We calculated the net spin moments per atom for 9 crystals of space group R32 that contain oxygen and collected the results in the table below. The method was revTPSS, and the program was VASP. Before these calculations, the crystal structures had been relaxed with PBEsol. We did not calculate the mean atomic mass. It came straight from the formula of each crystal. Calculations like these did not tell us whether all of these crystals can actually be made. Some of them exist only on paper.

| crystal | net moment per atom (μB) | mean atomic mass (u) |
|---|---|---|
| LaRu2BiO6 | 0.20 | 64.6 |
| SrTi2B2O7 | 0.17 | 26.4 |
| SrLaFe2O6 | 0.65 | 43.4 |
| LaNi3B4O12 | 0.15 | 27.5 |
| LaFe2PbO6 | 0.66 | 55.4 |
| CaHfFe2O6 | 0.59 | 42.6 |
| LaFe3B4O12 | 0.75 | 27.1 |
| HfFe2PbO6 | 0.60 | 59.3 |
| BaHfFe2O6 | 0.63 | 52.4 |

The largest net spin moment per atom in the table belonged to LaFe3B4O12, with 0.75 μB, and the smallest to LaNi3B4O12, with 0.15 μB. In this set of crystals, the mean atomic mass told us little about the net spin moment per atom. We saw no clear pattern between them.